Calculated lattice parameter a, minimum optical phonon frequency and maximum zone-centre phonon frequency without LO shift for crystals with the Heusler structure

Using GPAW 26.7.0 at the PBE level, we calculated the lattice parameter a, minimum optical phonon frequency and maximum zone-centre phonon frequency without LO shift of 18 crystals with the Heusler structure. The values are listed below. Unlike the other columns, the mean atomic mass was not calculated. It is fixed by the formula of each crystal.

| crystal | mean atomic mass (u) | a (Å) | min. optical phonon at Γ (cm⁻¹) | max. phonon at Γ, no LO shift (cm⁻¹) |
|---|---|---|---|---|
| AgAuPb2 | 180 | 7.312 | 49.35 | 67.30 |
| RbTl2Bi | 176 | 8.292 | 50.39 | 87.64 |
| YInAu2 | 149 | 7.000 | 67.10 | 140.04 |
| TaWMo2 | 139 | 6.395 | 161.08 | 229.46 |
| CaInAu2 | 137 | 7.062 | 54.60 | 186.08 |
| NbAlW2 | 122 | 6.380 | 94.85 | 307.23 |
| TaV2W | 117 | 6.252 | 145.91 | 251.26 |
| LuInCu2 | 104 | 6.568 | 110.80 | 152.74 |
| TiCo2Hg | 92 | 6.067 | 184.95 | 220.92 |
| LiGa2Pt | 85 | 6.186 | 125.13 | 335.10 |
| LiZn2Ir | 82 | 6.039 | 157.46 | 376.09 |
| Al2CoPt | 77 | 5.983 | 161.45 | 317.16 |
| TiCo2Sn | 71 | 6.088 | 195.47 | 220.30 |
| Li2MgTl | 61 | 6.768 | 126.78 | 305.80 |
| Mg2MnIn | 55 | 6.832 | 99.55 | 218.42 |
| Li2CuSn | 49 | 6.322 | 73.39 | 365.77 |
| Li2MnSn | 47 | 6.434 | 112.87 | 367.41 |
| Li2ZnAl | 27 | 6.233 | 130.94 | 379.47 |

At the top of the range for lattice parameter a is RbTl2Bi, with 8.292 Å. At the bottom is Al2CoPt, with 5.983 Å. As the lattice parameter a becomes larger, the minimum optical phonon frequency mostly becomes lower, with some exceptions. TaWMo2 and LiGa2Pt go against this tendency. The lattice parameter a is larger for TaWMo2 (6.395 Å) than for LiGa2Pt (6.186 Å), whereas the minimum optical phonon frequency of TaWMo2, 161.08 cm⁻¹, is higher than that of LiGa2Pt, 125.13 cm⁻¹. The 3 crystals that contain gold have a mean lattice parameter a of 7.125 Å, compared with 6.456 Å for the others.